Computed values of elastic constant C11, elastic constant C33 and mean nearest-neighbour distance for crystals of space group P4mm that contain germanium

The following table contains elastic constant C11, elastic constant C33 and mean nearest-neighbour distance for 11 crystals of space group P4mm that contain germanium. The values were calculated with UPET 0.3.1 at the PET-OMat-S level.

| crystal | C11 (GPa) | C33 (GPa) | mean nearest-neighbour distance (Å) |
|---|---|---|---|
| Na2Al2SiGe | 77 | 65 | 2.775 |
| LaCeFe2Ge2 | 140 | 69 | 2.605 |
| BaSrAl7Ge | 80 | 97 | 2.823 |
| KSrAl7Ge | 76 | 100 | 2.807 |
| IrRuGePb | 248 | 143 | 2.705 |
| CoPd3Si2Ge2 | 256 | 251 | 2.489 |
| PtRuSiGe | 169 | 257 | 2.502 |
| Ti2V2SiGe | 170 | 303 | 2.568 |
| PdPtSiGe | 156 | 313 | 2.490 |
| Co2NiPtSi2Ge2 | 188 | 316 | 2.389 |
| PtIrSiGe | 199 | 342 | 2.487 |

- Among the crystals listed, BaSrAl7Ge has the largest mean nearest-neighbour distance, at 2.823 Å, and Co2NiPtSi2Ge2 the smallest, at 2.389 Å.
- Where the elastic constant C33 is higher, the mean nearest-neighbour distance is, as a rule, smaller.
- Against this trend, the mean nearest-neighbour distance of BaSrAl7Ge (2.823 Å) is larger than that of Na2Al2SiGe (2.775 Å), even though the elastic constant C33 of BaSrAl7Ge (97 GPa) is higher than that of Na2Al2SiGe (65 GPa).
- KSrAl7Ge and LaCeFe2Ge2 also depart from the tendency. Although a higher elastic constant C33 is found for KSrAl7Ge (100 GPa against 69 GPa), its mean nearest-neighbour distance is larger, with 2.807 Å against 2.605 Å for LaCeFe2Ge2.